For 10 crystals of space group R3m, band gaps were calculated with HLE16 in VASP 6.6.1 and are given in the table. Relaxation of the structures had been done with r2SCAN, ahead of the calculations listed here. The mean atomic mass needed no calculation beyond the formula.

| crystal | band gap (eV) | mean atomic mass (u) |
|---|---|---|
| Al2Ga3N5 | 3.3 | 33.3 |
| Al5As3P2 | 2.6 | 42.2 |
| Al2Ga3P5 | 2.4 | 41.8 |
| Ga5As3P2 | 1.2 | 63.5 |
| Al2Ga3As5 | 1.1 | 63.8 |
| Al4SbAs2P | 1.1 | 51.3 |
| In5As3P2 | 0.4 | 86.1 |
| Al2Ga3Sb5 | 0.4 | 87.2 |
| In4SbAs2P | 0.0 | 95.2 |
| Ga4SbAs2P | 0.0 | 72.7 |

Going down the group in Al2Ga3N5 3.3 eV, Al2Ga3P5 2.4 eV, Al2Ga3As5 1.1 eV, Al2Ga3Sb5 0.4 eV, the band gap decreased at every step. Where the band gap was larger, the mean atomic mass was mostly lower.

Against this tendency, Al2Ga3Sb5 had a larger band gap than Ga4SbAs2P (0.4 eV and 0.0 eV) but a higher mean atomic mass (87.2 u and 72.7 u). A mean band gap of 0.4 eV was found for the 4 crystals that contain antimony, and of 1.8 eV for the others.